The table below gives the elastic constant C11, elastic constant C12 and maximum zone-centre phonon frequency without LO shift of 13 crystals of four elements, calculated with PBEsol in GPAW.

```
crystal             C11 (GPa)  C12 (GPa)  max. phonon at Γ, no LO shift (cm⁻¹)
VWSi2Ge2 (P4/mmm)         312      140.2                                 411.4
Ca2ZrTiO6 (P4mm)          248       77.2                                 821.0
KAgMo2C2 (P-6m2)          184       77.2                                 623.3
Al2InAs2N (I-4m2)         150       71.6                                 433.9
Sr2AgPtAs2 (P-6m2)        148       80.1                                 218.1
SrGaGeH (P3m1)            142       35.4                                1127.5
LiCrPBr (P3m1)            109       39.4                                 363.2
LiInAgPd (F-43m)          103       96.8                                 350.6
Zn2HgTeSe2 (P3m1)          85       38.9                                 223.9
Zn2HgTe2S (P3m1)           76       37.0                                 264.7
Mg2HgTe2S (P3m1)           65       32.5                                 285.9
MgHgPb2As4 (I-4)           62       41.5                                 283.5
K2Ag2TeSe (P4mm)           57        9.1                                 143.4
```

The elastic constant C11 and the maximum zone-centre phonon frequency without LO shift tend to rise together: crystals with a higher elastic constant C11 mostly show a higher maximum zone-centre phonon frequency without LO shift. An exception can be seen in VWSi2Ge2, whose elastic constant C11 (312 GPa) is higher than that of SrGaGeH (142 GPa), while its maximum zone-centre phonon frequency without LO shift (411.4 cm⁻¹) is lower than that of SrGaGeH (1127.5 cm⁻¹).